A table of volume per atom, minimum optical phonon frequency, elastic constant C13 and shear modulus for crystals of space group P3m1

Below are 19 crystals of space group P3m1 with their volume per atom, minimum optical phonon frequency, elastic constant C13 and shear modulus, each calculated with PET-MAD-S 1.6 using UPET 0.3.1.

| crystal | volume per atom (Å³) | min. optical phonon at Γ (cm⁻¹) | C13 (GPa) | shear modulus (GPa) |
|---|---|---|---|---|
| TaW2MoN4 | 10.235 | 72.19 | 171.28 | 171.24 |
| Ti3Ta2NbC6 | 10.685 | 83.17 | 155.56 | 169.42 |
| HfWC | 13.847 | 107.29 | 147.58 | 110.96 |
| Si6SnC9 | 10.638 | 51.88 | 95.81 | 44.28 |
| Si2Sn3C3 | 16.654 | 61.75 | 82.29 | 59.65 |
| La2InAu2Ge | 25.187 | 48.69 | 58.53 | 24.26 |
| Zn2CdHgS4 | 22.540 | 23.90 | 46.19 | 20.90 |
| Zn2HgS3 | 21.601 | 17.63 | 45.38 | 23.89 |
| GeSnPb2C2 | 21.585 | 32.17 | 45.05 | 14.90 |
| Al3AsP2 | 21.299 | 80.15 | 36.31 | 44.79 |
| Ga5InP6 | 21.112 | 43.21 | 35.67 | 45.31 |
| Zn5HgTe5S | 28.076 | 21.84 | 28.53 | 22.09 |
| SiPb3 | 35.714 | 14.92 | 27.02 | 13.22 |
| Mg2PCl | 21.484 | 94.66 | 26.49 | 21.25 |
| MgBeHg2Te4 | 31.846 | 20.86 | 25.99 | 14.79 |
| SiGe11 | 22.716 | 38.08 | 24.07 | 40.48 |
| Si5Pb3 | 26.769 | 23.70 | 20.64 | 14.43 |
| Na2LiBr2Cl | 22.945 | 63.16 | 17.50 | 12.38 |
| LiInSe2 | 26.279 | 44.13 | 15.02 | 13.29 |

Of all the crystals listed, HfWC has the highest minimum optical phonon frequency (107.29 cm⁻¹) and SiPb3 the lowest (14.92 cm⁻¹). The minimum optical phonon frequency and the volume per atom tend to move in opposite directions, so a higher minimum optical phonon frequency usually comes with a smaller volume per atom. Compare Mg2PCl and Si6SnC9. The minimum optical phonon frequency is higher for Mg2PCl (94.66 cm⁻¹ against 51.88 cm⁻¹), but the volume per atom of Mg2PCl is larger (21.484 Å³ against 10.638 Å³), contrary to the trend. Whether all of these crystals can actually be made is not something these calculations tell us. Some exist only on paper.